This table lists the work function and mean nearest-neighbour distance of 8 films with (101) faces, calculated with PBE in GPAW.

```
crystal        crystal structure    film  work function (eV)  mean nearest-neighbour distance (Å)
Sn(101)                   I4/mmm  11.0 Å               4.056                               3.2658
RhPb2(101)                I4/mcm  11.2 Å               3.982                               2.8236
Hf2Ga(101)                I4/mcm   8.3 Å               3.716                               2.7782
LaRu2Si2(101)             I4/mmm  11.7 Å               4.546                               2.5352
CsMn2P2(101)              I4/mmm   3.7 Å               3.828                               2.4884
Ta2Co(101)                I4/mcm   3.9 Å               4.128                               2.3894
Ni2B(101)                 I4/mcm   6.5 Å               4.860                               2.0256
CuO(101)                P4_2/mmc   5.1 Å               5.607                               1.8726
```

CuO(101) shows the largest work function in the set, 5.607 eV, while Hf2Ga(101) shows the smallest, 3.716 eV. The mean nearest-neighbour distance and the work function broadly move in opposite directions: where the mean nearest-neighbour distance is larger, the work function is usually smaller. Sn(101) and Hf2Ga(101) run against the tendency: with a mean nearest-neighbour distance of 3.2658 Å against 2.7782 Å, Sn(101) has the larger mean nearest-neighbour distance, whereas its work function, 4.056 eV against 3.716 eV, is larger.